**Films with (11-20) faces, density of states near the Fermi level, work function and maximum atomic spin moment**

The table holds the density of states near the Fermi level, work function and maximum atomic spin moment of 9 films with (11-20) faces. All values are my own calculations with LDA, run in VASP. Before these calculations I relaxed the structures with PBEsol.

| crystal | crystal structure | film | DOS within 0.2 eV of the Fermi level (states/eV per atom) | work function (eV) | max. spin moment of an atom (μB) |
|---|---|---|---|---|---|
| Al2Co(11-20) | CdI2 type | 6.9 Å | 0.907 | 4.3 | 0.922 |
| MnBi(11-20) | NiAs type | 6.3 Å | 0.656 | 4.4 | 3.547 |
| Cr2SbTe(11-20) | P-6m2 | 6.0 Å | 0.626 | 4.6 | 3.255 |
| FeNi(11-20) | WC type | 8.6 Å | 1.145 | 4.6 | 2.881 |
| ZnCrTe2(11-20) | R-3m | 3.9 Å | 0.418 | 4.7 | 3.634 |
| CoNi(11-20) | WC type | 6.1 Å | 1.492 | 4.9 | 1.844 |
| Ni(11-20) | hcp | 4.9 Å | 2.122 | 4.9 | 0.719 |
| CoRh(11-20) | WC type | 9.2 Å | 1.744 | 4.9 | 1.860 |
| Mn2Co2SiGe(11-20) | P-6m2 | 7.9 Å | 0.998 | 5.0 | 2.335 |

There is a tendency for the maximum atomic spin moment to be smaller in crystals whose density of states near the Fermi level is higher, but it does not hold for every pair. Compare FeNi(11-20) with Al2Co(11-20): the first has the higher density of states near the Fermi level (1.145 states/eV per atom against 0.907 states/eV per atom) and still the larger maximum atomic spin moment (2.881 μB against 0.922 μB).